The table lists the band gaps of 8 crystals of space group Fm-3m, calculated with MS2 in GPAW 26.7.0. All structures were first relaxed using PBE. The mean atomic mass is not a calculated result. It follows from the formula.

\begin{tabular}{lrr}
\hline
crystal & band gap (eV) & mean atomic mass (u) \\
\hline
Cs2GeF6 & 6.517 & 50.3 \\
BaSrZr2O6 & 3.540 & 50.3 \\
Ba2TiSnO6 & 3.035 & 53.7 \\
Ba2HfTiO6 & 2.713 & 59.7 \\
AuPd3 & 0.000 & 129.1 \\
NbFe3 & 0.000 & 65.1 \\
Sr2NbAuO6 & 0.000 & 56.1 \\
GaFe3 & 0.000 & 59.3 \\
\hline
\end{tabular}

The mean atomic mass tends to fall as the band gap rises. Ba2HfTiO6 and Sr2NbAuO6 go against this: Ba2HfTiO6 has the larger band gap (2.713 eV against 0.000 eV), yet its mean atomic mass is higher (59.7 u against 56.1 u).